The table reports formation energy, density and band gap for 13 crystals that contain arsenic. These values were not measured but calculated, with r2SCAN in GPAW.

```
crystal      structure  formation energy (eV/atom)  density (g/cm³)  band gap (eV)
PdAs2             Pa-3                       −0.35              7.8           0.00
BaRu2As2        I4/mmm                       −0.81              7.5           0.00
TiRhAs    half-Heusler                       −1.01              7.4           1.04
SrSn2As2          R-3m                       −0.63              5.6           0.00
In2SbAs           P3m1                       −0.29              5.6           0.00
In3As2P             C2                       −0.39              5.3           0.40
AlInAs2          P-4m2                       −0.50              4.8           1.20
Al4As3P          Pm-3m                       −0.28              4.3           0.00
AlSbAs2           P3m1                       −0.13              4.2           0.00
Al5Sb4As            Cm                       −0.33              4.1           1.38
Ca3As2O8          R-3m                       −2.43              4.0           4.89
Al3As2P          I-4m2                       −0.67              3.3           1.82
CsAsCl4           Cmmm                       −1.17              2.8           2.20
```

Values of the density range from 2.8 g/cm³ for CsAsCl4 to 7.8 g/cm³ for PdAs2. Crystals with a higher density tend to have a smaller band gap. One deviation is seen for TiRhAs compared with Al4As3P: the density is higher for TiRhAs (7.4 g/cm³) than for Al4As3P (4.3 g/cm³), whereas the band gap of TiRhAs (1.04 eV) is larger than that of Al4As3P (0.00 eV). Likewise, the density of In3As2P is higher than that of AlSbAs2 (5.3 g/cm³ compared with 4.2 g/cm³), whereas its band gap is larger (0.40 eV against 0.00 eV). For the remaining crystals the mean density is 5.8 g/cm³, whereas for the 5 crystals that contain aluminium it is 4.1 g/cm³.